## Mean nearest-neighbour distance and formation energy for a set of crystals of three elements

The table lists mean nearest-neighbour distance and formation energy for 15 crystals of three elements. All values were calculated with PET-OMat-S in UPET.

```
crystal    structure  mean nearest-neighbour distance (Å)  formation energy (eV/atom)
ZrVNi4          C2/m                                2.490                     −0.2840
In3Ni3Sn2         Pm                                2.642                     −0.0443
LiFeS2         P-3m1                                2.358                     −0.7286
HfTaGa4         Pmmm                                2.648                     −0.1295
TiMoN            R3m                                2.088                     −0.8244
CoNiSi        Pmn2_1                                2.311                     −0.4949
MgCu2Ge      Heusler                                2.662                     −0.0306
VGe2B            R3m                                2.291                      0.2425
Na3SI            R3m                                2.875                     −1.1628
Fe2Co7Ni        P3m1                                2.464                      0.0282
GaFe2Co3      P4/mmm                                2.459                     −0.1368
InPtSn          Pmmn                                2.798                     −0.4853
Cd4TeS3         Amm2                                2.610                     −0.5660
Pd2SiGe       P4/mmm                                2.649                     −0.3175
Hf4CN3        I4/mmm                                2.268                     −1.6480
```

Knowing the mean nearest-neighbour distance of a crystal here says little about its formation energy. A close match in mean nearest-neighbour distance is found for VGe2B and Hf4CN3, at 2.291 Å and 2.268 Å. In formation energy they are clearly apart, at 0.2425 eV/atom and −1.6480 eV/atom.